Table of defect formation energy, maximum shift of a host atom and outward shift of the neighbours for nitrogen vacancies

The table below lists defect formation energy, maximum shift of a host atom and outward shift of the neighbours for 13 nitrogen vacancies, all calculated with PBE in VASP.

```
crystal     crystal structure                                               defect  defect formation energy (eV)  max. shift of a host atom (Å)  mean outward shift of neighbours (Å)
AlBN2                     R3m   N vacancy (next to 1 Al and 3 B), cell of 27 atoms                         3.870                          0.618                                 0.231
HfTaN2                  P-6m2                          N vacancy, cell of 35 atoms                         2.894                          0.074                                 0.000
AlGaInN3                 P3m1  N vacancy (next to 3 Al and 1 In), cell of 35 atoms                         3.971                          0.332                                 0.047
NbMoN2                   P3m1            N vacancy (site 1 of 4), cell of 31 atoms                         1.565                          0.068                                 0.001
Si4GeSnN8                  Pm            N vacancy (site 7 of 8), cell of 27 atoms                         1.462                          0.185                                 0.034
Sc3In2N5                 R-3m            N vacancy (site 3 of 3), cell of 29 atoms                         3.848                          0.105                                 0.100
TaNbN2                  P-6m2           N vacancy (next to 6 Ta), cell of 31 atoms                         4.616                          0.019                                 0.010
Ga3NO3                   R-3m                          N vacancy, cell of 27 atoms                         3.110                          0.104                                −0.004
TaMo7N8                  P3m1            N vacancy (site 4 of 4), cell of 31 atoms                         1.618                          0.109                                 0.035
TaNb5N6                  Pmm2            N vacancy (site 3 of 4), cell of 23 atoms                         4.457                          0.017                                 0.017
MgGeN2                   R-3m                          N vacancy, cell of 27 atoms                         3.211                          0.056                                 0.028
Al2Ga3InN6               P3m1            N vacancy (site 1 of 6), cell of 35 atoms                         3.408                          0.070                                −0.039
YBe2BrN2                P-6m2                          N vacancy, cell of 23 atoms                         2.675                          0.437                                 0.427
```

In this set the maximum shift of a host atom is largest for the N vacancy in AlBN2 (0.618 Å) and smallest for the N vacancy in TaNb5N6 (0.017 Å). A larger outward shift of the neighbours goes, on the whole, with a larger maximum shift of a host atom. Against the trend, the N vacancy in TaNb5N6 combines a larger outward shift of the neighbours than the N vacancy in Ga3NO3 (0.017 Å versus −0.004 Å) with a smaller maximum shift of a host atom (0.017 Å versus 0.104 Å).